The table lists elastic constant C33, elastic constant C11 and Poisson's ratio for 10 crystals of space group I4/mmm, all calculated with PET-MAD-S 1.6 in UPET 0.3.1.

| crystal | C33 (GPa) | C11 (GPa) | Poisson's ratio |
|---|---|---|---|
| YSc2InN4 | 337.3 | 330.76 | 0.2246 |
| YSc2InP4 | 178.7 | 199.67 | 0.2745 |
| YSc2InAs4 | 142.4 | 166.44 | 0.2776 |
| Ag3Pt | 133.9 | 143.24 | 0.3643 |
| Al4CuW | 255.0 | 122.46 | 0.2772 |
| SnPb2TeSe2 | 107.7 | 71.64 | 0.3612 |
| Cd2PbF6 | 169.3 | 125.12 | 0.3647 |
| BaRh2Sb2 | 54.7 | 97.55 | 0.3290 |
| Pb4CI4 | 47.0 | 47.68 | 0.3771 |
| Ba3NiO4 | 114.5 | 197.44 | 0.3379 |

In most cases, the elastic constant C33 is lower where the Poisson's ratio is higher. Compare Cd2PbF6 with BaRh2Sb2: Cd2PbF6 has the higher Poisson's ratio, 0.3647 against 0.3290, and still its elastic constant C33 (169.3 GPa) is higher than that of BaRh2Sb2 (54.7 GPa). Looking at the Poisson's ratio alone, the range runs from 0.2246 for YSc2InN4 to 0.3771 for Pb4CI4. Taking the 3 crystals that contain indium as one group, their mean Poisson's ratio is 0.2589, against 0.3445 for the rest.